**Band gaps across crystals of 5 elements**

We ran LDA calculations in GPAW 26.7.0 on 13 crystals of 5 elements, and what you see in the table are the resulting band gaps. The structures weren't relaxed again. They had been relaxed with r2SCAN before. The mean atomic mass column is just worked out from the formula of each crystal.

```
crystal        structure  band gap (eV)  mean atomic mass (u)
Cd4Hg2Te4SeS          C2           0.00                122.69
GaCuHg2Se3S           Cm           0.00                100.43
Ga2CuAgTe3Se          Pc           0.00                 96.58
Ba4Y2ScInSe10         Cm           1.34                 93.15
Ti2TaNbCu2Ru2       Pmmm           0.00                 87.35
TaNbW2C2N2          Pmm2           0.00                 86.70
Sc2NbPb4BiO12       Pmm2           0.69                 70.63
Al2Ga2SbAs2P        Ama2           0.62                 62.00
CoNi2PdSi2Ge2       Pmm2           0.00                 60.52
Al3GaIn2As3P3         Cm           1.15                 58.17
KBaHfNbO6          F-43m           2.33                 54.38
BaSrScNbO6            R3           2.84                 45.88
Y2Sc4AlIn3N10         C2           1.17                 43.46
```

The 3 crystals that contain barium have a mean band gap of 2.17 eV, and the rest have one of 0.36 eV. A crystal with a larger band gap here usually has a lower mean atomic mass, though it isn't a strict rule. If you compare Ba4Y2ScInSe10 with CoNi2PdSi2Ge2, it goes against the trend. Ba4Y2ScInSe10 has the larger band gap (1.34 eV against 0.00 eV), and still its mean atomic mass (93.15 u) is higher than that of CoNi2PdSi2Ge2 (60.52 u).